**Computed density and mean nearest-neighbour distance of crystals that contain silicon**

The table lists the density and mean nearest-neighbour distance of 10 crystals that contain silicon, calculated with PET-OMAD-S in UPET. The calculations do not produce the mean atomic mass. The formula determines it.

| crystal | structure | density (g/cm³) | mean nearest-neighbour distance (Å) | mean atomic mass (u) |
|---|---|---|---|---|
| HfSiTe | P4/nmm | 8.692 | 2.75 | 111.4 |
| LaLuRu6Si4 | P6/mmm | 8.988 | 2.53 | 86.1 |
| Hf4TiTaNb2Si8 | Cmmm | 8.669 | 2.61 | 84.6 |
| Si2Ge3Pb | C222 | 5.512 | 2.46 | 80.2 |
| TaReSi4 | C2/m | 9.790 | 2.62 | 79.9 |
| Sr2Hf2SiCl5 | Immm | 5.192 | 2.66 | 73.8 |
| NiPd2PtSi4 | Pm | 8.596 | 2.37 | 72.4 |
| LaTaSiGeO8 | I-4m2 | 6.172 | 1.79 | 45.7 |
| Si5Ge3 | Cm | 3.558 | 2.37 | 44.8 |
| Ti2AlSi3 | Amm2 | 4.014 | 2.53 | 34.5 |

The mean atomic mass and the density mostly increase together across the table. The trend fails for HfSiTe against TaReSi4: HfSiTe leads in mean atomic mass (111.4 u against 79.9 u), but its density is lower (8.692 g/cm³ against 9.790 g/cm³).

The larger volume per atom of HfSiTe explains why it is less dense than TaReSi4 despite its heavier atoms. Each atom of HfSiTe occupies 21.28 Å³, compared with 13.56 Å³ in TaReSi4, and density is mean atomic mass divided by volume per atom. The mean density is 5.081 g/cm³ over the 3 crystals that contain germanium and 7.706 g/cm³ over the others. TaReSi4 has the highest density in the table, at 9.790 g/cm³, and Si5Ge3 the lowest, at 3.558 g/cm³. The mean atomic mass hardly separates Si2Ge3Pb (80.2 u) from TaReSi4 (79.9 u), while the density does: 5.512 g/cm³ against 9.790 g/cm³. These calculations do not establish that every crystal here can be made. Some exist only on paper.